The table below lists minimum direct gap and electron affinity for 9 films with (001) faces. All values were calculated with r2SCAN in the unnamed code.

```
crystal       crystal structure             film  minimum direct gap (eV)  electron affinity (eV)
RbF(001)              rock salt            8.6 Å                      5.7                     0.4
LaBiO4(001)                C2/c            8.3 Å                      1.3                     4.7
Mg2ZnO3(001)               Immm            9.1 Å                      1.9                     2.5
HfO2(001)                rutile            8.0 Å                      3.8                     1.7
RuS2(001)                  Pa-3            5.6 Å                      1.2                     4.0
Si(001)                    Ia-3  6.7 Å, H-capped                      1.4                     3.5
Ge(001)                 diamond  5.7 Å, H-capped                      2.3                     3.0
ZrO2(001)                  Pnma           19.4 Å                      4.4                     2.1
InCl(001)                  Cmcm           11.3 Å                      2.1                     3.2
```

In this set, the minimum direct gap spans 1.2 eV (RuS2(001)) to 5.7 eV (RbF(001)). The minimum direct gap and the electron affinity broadly move in opposite directions: where the minimum direct gap is larger, the electron affinity is mostly smaller. For LaBiO4(001) and RuS2(001) the pattern is reversed: LaBiO4(001) leads in minimum direct gap (1.3 eV against 1.2 eV), yet its electron affinity is larger (4.7 eV against 4.0 eV).